We calculated the distance to the site's neighbours and change in volume per atom of 11 point defects in crystals that contain tellurium with PBE+D3(BJ). The runs were done in the unnamed code. The table shows the results.

```
crystal	crystal structure	defect	mean distance to neighbours (Å)	change in volume (%)
Ga2Tl2TeSe3	R3m	16.7% Sb	2.63	0.382
WTe2	Pmn2_1	I-doped, cell of 24 atoms	2.74	0.945
Cu2TeS	P4mm	12.5% Sb	2.67	1.900
Ta2Mo2Te3S5	Cm	P-doped, cell of 24 atoms	2.45	-0.964
Zr2TeS3	P3m1	I-doped, +3% biaxial strain in the (0001) plane, cell of 24 atoms	3.04	4.208
W2TeSe3	P3m1	11.1% P	2.44	-0.862
TaNbTe2S2	P-6m2	12.5% Br	2.65	0.367
Mo4Te3S5	P3m1	V-doped, cell of 48 atoms	2.66	-0.567
Ga3InTeSe3	P3m1	8.33% Bi	2.69	1.474
HfTe2	CdI2 type	As-doped, −2% biaxial strain in the (0001) plane, cell of 27 atoms	2.63	-0.728
VMoTeS3	P3m1	In-doped, cell of 24 atoms	2.48	2.431
```

The largest value of the distance to the site's neighbours is 3.04 Å, for I-doped Zr2TeS3. The smallest is 2.44 Å, for W2TeSe3 with 11.1% P. Crystals with a larger distance to the site's neighbours mostly have a larger change in volume per atom. V-doped Mo4Te3S5 is an exception. Its distance to the site's neighbours is larger than that of In-doped VMoTeS3 (2.66 Å against 2.48 Å). But its change in volume per atom is smaller: -0.567 % against 2.431 %. The 3 crystals that contain molybdenum have a mean distance to the site's neighbours of 2.53 Å. The others have a mean of 2.69 Å. Cu2TeS with 12.5% Sb and V-doped Mo4Te3S5 are close in distance to the site's neighbours (2.67 Å and 2.66 Å). They are far apart in change in volume per atom (1.900 % and -0.567 %).